Listed below are 7 films with (100) faces. Their density of states near the Fermi level, surface energy, mean nearest-neighbour distance and work function were calculated in SIESTA with vdW-DF-cx.

```
crystal,crystal structure,film,DOS within 0.2 eV of the Fermi level (states/eV per atom),surface energy (J/m²),mean nearest-neighbour distance (Å),work function (eV)
ReMo2(100),Fmmm,6.2 Å,0.628,3.576,2.542,3.66
TiIrO4(100),Cmmm,6.4 Å,0.485,1.510,1.904,5.74
CrO2(100),P4_2/mnm,4.4 Å,0.346,1.367,1.789,5.76
TiNbO4(100),Cmmm,13.2 Å,0.444,0.962,1.918,4.92
Li2Sn5(100),P4/mbm,10.2 Å,0.424,0.686,3.011,3.71
NbCrN(100),P4/nmm,6.0 Å,0.816,3.640,2.005,3.60
HfCoNiSi2(100),I-4m2,7.5 Å,0.788,2.798,2.322,4.32
```

Of all entries, NbCrN(100) has the highest density of states near the Fermi level and CrO2(100) the lowest density of states near the Fermi level, with 0.816 states/eV per atom and 0.346 states/eV per atom. On the whole, the higher the density of states near the Fermi level, the higher the surface energy. TiNbO4(100) and CrO2(100) go against this. TiNbO4(100) has the higher density of states near the Fermi level (0.444 states/eV per atom against 0.346 states/eV per atom) but a lower surface energy (0.962 J/m² against 1.367 J/m²). Averaged over the 3 crystals that contain oxygen, density of states near the Fermi level is 0.425 states/eV per atom. The remaining crystals average 0.664 states/eV per atom.